## Calculated Poisson's ratio and Young's modulus of crystals of space group R3m

Here we collect 13 crystals of space group R3m. For each one the table gives the Poisson's ratio and Young's modulus, calculated with PET-OMAD-S using UPET.

| crystal | Poisson's ratio | Young's modulus (GPa) |
|---|---|---|
| Hf6NbC4N3 | 0.23 | 396.8 |
| YSc2In2N5 | 0.26 | 255.5 |
| Mg2ZnCd4Se7 | 0.37 | 40.2 |
| Ga2In5P7 | 0.29 | 85.7 |
| Ga3B2P5 | 0.25 | 150.2 |
| BeHg3SeS3 | 0.38 | 40.6 |
| YSc2Al2N5 | 0.22 | 334.2 |
| YSc2Ga2N5 | 0.32 | 209.8 |
| Zn7CdTe8 | 0.30 | 55.6 |
| Al4InP5 | 0.29 | 99.9 |
| Zr3VC2N2 | 0.24 | 370.1 |
| K4ZnAsP | 0.31 | 19.0 |
| ZnCd3TeSe3 | 0.35 | 46.2 |

If you compare pairs of crystals, the one with the higher Young's modulus mostly has the lower Poisson's ratio. Compare YSc2Ga2N5 with Ga2In5P7: YSc2Ga2N5 has a higher Young's modulus (209.8 GPa versus 85.7 GPa), and still its Poisson's ratio of 0.32 is higher than the 0.29 of Ga2In5P7.

Some of these crystals exist only on paper, and calculations of this kind do not show whether they can be made.